The data set covers 9 point defects in crystals that contain cadmium. Their maximum atomic spin moment and maximum gap near the Fermi level are computed values, from PBE calculations run in Quantum ESPRESSO 7.5.

```
crystal,crystal structure,defect,max. spin moment of an atom (μB),max. gap near the Fermi level (eV)
Mg2Zn2CdO5,R3m,16.7% Mn,3.72,0.42
MgZn3Cd2O6,C222,"Zn vacancy (site 2 of 2), cell of 23 atoms",0.37,0.56
Mg3Zn4CdO8,Pm,"Mg vacancy (site 2 of 3), cell of 31 atoms",0.28,1.51
Ga2CdS4,I-4,"Cd vacancy, cell of 34 atoms",0.22,1.89
CdI2,–,"Tl-doped, sheet, cell of 36 atoms",0.21,1.74
CdCl2,–,"Cd vacancy, sheet, cell of 35 atoms",0.18,3.87
CdSnO3,R32,"Al-doped, cell of 30 atoms",0.14,0.57
CdSnF6,R-3,"Bi-doped, +3% biaxial strain in the (0001) plane, cell of 32 atoms",0.13,2.50
MgCdC2O6,R-3,"Li-doped, cell of 40 atoms",0.04,3.49
```

Across the set, maximum atomic spin moment ranges from 0.04 μB for Li-doped MgCdC2O6 to 3.72 μB for Mg2Zn2CdO5 with 16.7% Mn. In most cases, the entries with a larger maximum atomic spin moment are those with a smaller maximum gap near the Fermi level.

One counter-example is the Cd vacancy in Ga2CdS4, whose maximum atomic spin moment of 0.22 μB is larger than the 0.14 μB of Al-doped CdSnO3. Even so, its maximum gap near the Fermi level is larger, at 1.89 eV compared with 0.57 eV. Taking only the 3 crystals that contain zinc, the mean maximum atomic spin moment comes to 1.46 μB. The other crystals give a mean of 0.15 μB.